The table lists 12 point defects in crystals that contain tungsten. For each one it gives the maximum gap near the Fermi level and defect formation energy. All values were calculated with PBE+D3(BJ) in GPAW.

| crystal | crystal structure | defect | max. gap near the Fermi level (eV) | defect formation energy (eV) |
|---|---|---|---|---|
| WSeS | P-6m2 | Se-on-W antisite (next to 6 Se), cell of 24 atoms | 0.22 | 5.237 |
| WMoSeS3 | P3m1 | S vacancy (site 3 of 6), cell of 35 atoms | 0.27 | 3.562 |
| W3MoSe5S3 | P3m1 | Se vacancy (site 5 of 5), cell of 35 atoms | 0.28 | 3.013 |
| W2Mo2SeS7 | Pm | S-on-Mo antisite (next to 6 S), cell of 24 atoms | 0.34 | 5.807 |
| WSe2 | P6_3/mmc | Se-on-W antisite, cell of 24 atoms | 0.36 | 5.662 |
| WMoSe4 | P-6m2 | H interstitial, cell of 25 atoms | 0.51 | 1.036 |
| WMo2Se3S3 | Cm | Cu interstitial, cell of 28 atoms | 0.59 | 1.703 |
| WMoTeSe3 | P3m1 | Se-on-Te antisite, cell of 24 atoms | 0.69 | −0.726 |
| WMoSe2S2 | P-6m2 | O interstitial, cell of 25 atoms | 0.69 | 0.896 |
| W4Se7S | P3m1 | Se vacancy (site 4 of 7), cell of 35 atoms | 0.78 | 3.118 |
| W2Se3S | P3m1 | Se-on-S antisite, cell of 24 atoms | 0.80 | 0.556 |
| W4SeS7 | Pm | Se-on-S antisite (site 5 of 7), cell of 24 atoms | 0.82 | 0.657 |

Crystals with a larger maximum gap near the Fermi level tend to have a lower defect formation energy. Take the Se vacancy in W4Se7S and the H interstitial in WMoSe4. The maximum gap near the Fermi level of the Se vacancy in W4Se7S is larger (0.78 eV vs. 0.51 eV), but its defect formation energy is higher (3.118 eV vs. 1.036 eV). This goes against the trend. The maximum gap near the Fermi level is largest for the Se-on-S antisite in W4SeS7 (0.82 eV) and smallest for the Se-on-W antisite in WSeS (0.22 eV).

Each defect is neutral. Its energy counts atoms that are exchanged with the pure elements.